## Electron affinity and ionisation energy for films with (010) faces that contain nitrogen

Here we look at 13 films with (010) faces that contain nitrogen. Their electron affinity and ionisation energy were calculated with PBEsol, using SIESTA 5.4.2, and are collected in the table. The crystal structures used here had been relaxed beforehand with PBE.

| crystal | crystal structure | film | electron affinity (eV) | ionisation energy (eV) |
|---|---|---|---|---|
| Si2GeN4(010) | P2_1/m | 7.5 Å | 4.89 | 5.8 |
| AlBN2(010) | Cm | 4.1 Å | 3.70 | 4.9 |
| Y2Sc3N5(010) | Immm | 9.4 Å | 3.04 | 3.2 |
| Si2N2O(010) | Cmc2_1 | 5.5 Å | 3.84 | 6.4 |
| Sc2GaN3(010) | Immm | 6.8 Å | 3.12 | 4.1 |
| ScInN2(010) | C2/m | 6.5 Å | 3.82 | 4.2 |
| Lu2YN3(010) | Immm | 7.2 Å | 2.87 | 2.9 |
| YSc2AlN4(010) | C2/m | 4.8 Å | 2.74 | 3.2 |
| YSc2N3(010) | Immm | 7.0 Å | 3.02 | 3.1 |
| YInB2N4(010) | Cm | 5.8 Å | 3.43 | 4.2 |
| YScInN3(010) | Imm2 | 9.5 Å | 2.58 | 3.8 |
| Sc2AlInN4(010) | C2/m | 7.9 Å | 3.28 | 3.9 |
| Ge2SiN4(010) | P2_1/m | 4.6 Å | 5.51 | 6.0 |

Crystals with a higher ionisation energy mostly have a larger electron affinity as well. Check YScInN3(010) and YSc2N3(010) for yourself. YScInN3(010) has the higher ionisation energy (3.8 eV, against 3.1 eV for YSc2N3(010)), yet its electron affinity (2.58 eV) is smaller than that of YSc2N3(010) (3.02 eV). Splitting the table helps: the 3 crystals that contain silicon average 6.1 eV in ionisation energy, while the others average 3.8 eV.